# Worked example: maximum shift of a host atom, outward shift of the neighbours and density of states near the Fermi level of point defects in crystals that contain yttrium

For this exercise we take 17 point defects in crystals that contain yttrium and tabulate their maximum shift of a host atom, outward shift of the neighbours and density of states near the Fermi level. Every value was calculated with PBEsol, using VASP 6.6.1.

```json
[
  {"crystal": "YAl8Cu4", "crystal structure": "I4/mmm", "defect": "Cu vacancy, cell of 25 atoms", "max. shift of a host atom (Å)": 0.077, "mean outward shift of neighbours (Å)": -0.036, "DOS within 0.4 eV of the Fermi level (states/eV per atom)": 0.28},
  {"crystal": "Y2Pt2SiTe", "crystal structure": "R3m", "defect": "Pt-on-Te antisite, cell of 24 atoms", "max. shift of a host atom (Å)": 0.166, "mean outward shift of neighbours (Å)": 0.054, "DOS within 0.4 eV of the Fermi level (states/eV per atom)": 0.34},
  {"crystal": "YSi2", "crystal structure": "P6/mmm", "defect": "Si vacancy, cell of 23 atoms", "max. shift of a host atom (Å)": 0.172, "mean outward shift of neighbours (Å)": -0.172, "DOS within 0.4 eV of the Fermi level (states/eV per atom)": 0.46},
  {"crystal": "YIr2Si2", "crystal structure": "P4/nmm", "defect": "Ir-on-Y antisite, cell of 30 atoms", "max. shift of a host atom (Å)": 0.120, "mean outward shift of neighbours (Å)": -0.036, "DOS within 0.4 eV of the Fermi level (states/eV per atom)": 0.46},
  {"crystal": "YAl3", "crystal structure": "P6_3/mmc", "defect": "Y vacancy, cell of 23 atoms", "max. shift of a host atom (Å)": 0.248, "mean outward shift of neighbours (Å)": -0.150, "DOS within 0.4 eV of the Fermi level (states/eV per atom)": 0.42},
  {"crystal": "YIn3N4", "crystal structure": "Pm-3m", "defect": "Y vacancy, cell of 31 atoms", "max. shift of a host atom (Å)": 0.065, "mean outward shift of neighbours (Å)": 0.065, "DOS within 0.4 eV of the Fermi level (states/eV per atom)": 0.57},
  {"crystal": "Y2CuAuSb4", "crystal structure": "P-4m2", "defect": "Au-on-Sb antisite (site 3 of 3), cell of 32 atoms", "max. shift of a host atom (Å)": 0.198, "mean outward shift of neighbours (Å)": -0.178, "DOS within 0.4 eV of the Fermi level (states/eV per atom)": 0.33},
  {"crystal": "Y3TlP4", "crystal structure": "Pm-3m", "defect": "P vacancy (next to 6 Y), cell of 31 atoms", "max. shift of a host atom (Å)": 0.081, "mean outward shift of neighbours (Å)": 0.081, "DOS within 0.4 eV of the Fermi level (states/eV per atom)": 0.33},
  {"crystal": "YTaW4", "crystal structure": "F-43m", "defect": "Ta-on-W antisite, cell of 24 atoms", "max. shift of a host atom (Å)": 0.023, "mean outward shift of neighbours (Å)": 0.020, "DOS within 0.4 eV of the Fermi level (states/eV per atom)": 0.51},
  {"crystal": "NaYPd10", "crystal structure": "P6/mmm", "defect": "Pd vacancy (12-fold site), cell of 35 atoms", "max. shift of a host atom (Å)": 0.168, "mean outward shift of neighbours (Å)": -0.042, "DOS within 0.4 eV of the Fermi level (states/eV per atom)": 0.83},
  {"crystal": "LiYCu4", "crystal structure": "F-43m", "defect": "Y vacancy, cell of 23 atoms", "max. shift of a host atom (Å)": 0.390, "mean outward shift of neighbours (Å)": -0.088, "DOS within 0.4 eV of the Fermi level (states/eV per atom)": 0.50},
  {"crystal": "YRh2", "crystal structure": "cubic Laves", "defect": "Y vacancy, cell of 23 atoms", "max. shift of a host atom (Å)": 0.416, "mean outward shift of neighbours (Å)": -0.058, "DOS within 0.4 eV of the Fermi level (states/eV per atom)": 0.78},
  {"crystal": "YRu3B2", "crystal structure": "P6/mmm", "defect": "B vacancy, cell of 35 atoms", "max. shift of a host atom (Å)": 0.125, "mean outward shift of neighbours (Å)": 0.019, "DOS within 0.4 eV of the Fermi level (states/eV per atom)": 0.74},
  {"crystal": "Y2Mg", "crystal structure": "R32", "defect": "Y vacancy (next to 6 Mg and 6 Y), cell of 23 atoms", "max. shift of a host atom (Å)": 0.106, "mean outward shift of neighbours (Å)": 0.013, "DOS within 0.4 eV of the Fermi level (states/eV per atom)": 1.31},
  {"crystal": "YTiGe", "crystal structure": "P4/nmm", "defect": "Y vacancy, cell of 23 atoms", "max. shift of a host atom (Å)": 0.203, "mean outward shift of neighbours (Å)": 0.012, "DOS within 0.4 eV of the Fermi level (states/eV per atom)": 1.12},
  {"crystal": "YSc5N6", "crystal structure": "P-3m1", "defect": "N vacancy (site 2 of 3), cell of 35 atoms", "max. shift of a host atom (Å)": 0.114, "mean outward shift of neighbours (Å)": 0.113, "DOS within 0.4 eV of the Fermi level (states/eV per atom)": 0.14},
  {"crystal": "Y2CoRu3", "crystal structure": "R-3m", "defect": "Ru-on-Co antisite, cell of 24 atoms", "max. shift of a host atom (Å)": 0.044, "mean outward shift of neighbours (Å)": 0.043, "DOS within 0.4 eV of the Fermi level (states/eV per atom)": 1.15}
]
```

The maximum shift of a host atom is largest for the Y vacancy in YRh2 (0.416 Å) and smallest for the Ta-on-W antisite in YTaW4 (0.023 Å). As a general tendency, where the maximum shift of a host atom is larger, the outward shift of the neighbours is smaller. Compare the Pt-on-Te antisite in Y2Pt2SiTe with the Cu vacancy in YAl8Cu4: the Pt-on-Te antisite in Y2Pt2SiTe has the larger maximum shift of a host atom, 0.166 Å as against 0.077 Å, and yet its outward shift of the neighbours (0.054 Å) is larger than that of the Cu vacancy in YAl8Cu4 (-0.036 Å).